For 7 films with (0001) faces that contain aluminium I calculated the mean nearest-neighbour distance and surface energy with EAM, using LAMMPS 22 Jul 2025. The results are in the table.

| crystal | crystal structure | film | mean nearest-neighbour distance (Å) | surface energy (J/m²) |
|---|---|---|---|---|
| Al3Ni2(0001) | R-3m | 9.9 Å | 2.50 | 1.204 |
| AlCu4(0001) | R-3m | 10.4 Å | 2.54 | 1.141 |
| Al3Cu2(0001) | P-3m1 | 20.0 Å | 2.44 | 0.987 |
| Al3Pt2(0001) | P-3m1 | 10.5 Å | 2.58 | 0.858 |
| Al(0001) | hcp | 4.7 Å | 2.82 | 0.841 |
| AlAg(0001) | R-3m | 9.0 Å | 2.85 | 0.815 |
| MgAl2(0001) | CdI2 type | 7.2 Å | 2.92 | 0.621 |

There was a general tendency for a higher surface energy to go with a smaller mean nearest-neighbour distance. This did not hold for Al3Ni2(0001) compared with Al3Cu2(0001). With a higher surface energy of 1.204 J/m² against 0.987 J/m², Al3Ni2(0001) still had a larger mean nearest-neighbour distance, 2.50 Å against 2.44 Å. MgAl2(0001) had the largest mean nearest-neighbour distance in the table (2.92 Å), and Al3Cu2(0001) had the smallest mean nearest-neighbour distance (2.44 Å).